**Crystals of space group P-6m2 and their formation energy, maximum atomic spin moment, density and volume per atom**

The formation energy, maximum atomic spin moment, density and volume per atom shown here for 7 crystals of space group P-6m2 were not measured but calculated, with PBE as implemented in GPAW 26.7.0.

```
crystal     formation energy (eV/atom)  max. spin moment of an atom (μB)  density (g/cm³)  volume per atom (Å³)
Ni3Pt                           0.0619                             0.793             12.4                12.457
TiCo4W                         -0.1315                             0.902             10.6                12.194
InTlCo2Cu2                      0.3284                             1.284             10.3                15.090
Co3Rh                           0.0514                             1.841              9.7                12.005
Co2NiCu                         0.0736                             1.717              8.9                11.223
FeCo2                           0.0711                             2.423              8.5                11.251
Fe2CoNi                         0.0573                             2.466              8.4                11.388
```

In most cases, a larger volume per atom was accompanied by a higher density. An exception to this tendency was Fe2CoNi: its volume per atom was larger than that of Co2NiCu (11.388 Å³ against 11.223 Å³), yet its density was lower (8.4 g/cm³ against 8.9 g/cm³). Density is the mean atomic mass divided by the volume per atom. For masses in u and volumes in Å³, a factor of 1.6605 converted the result to g/cm³. The largest volume per atom in the table was found for InTlCo2Cu2 (15.090 Å³), the smallest for Co2NiCu (11.223 Å³).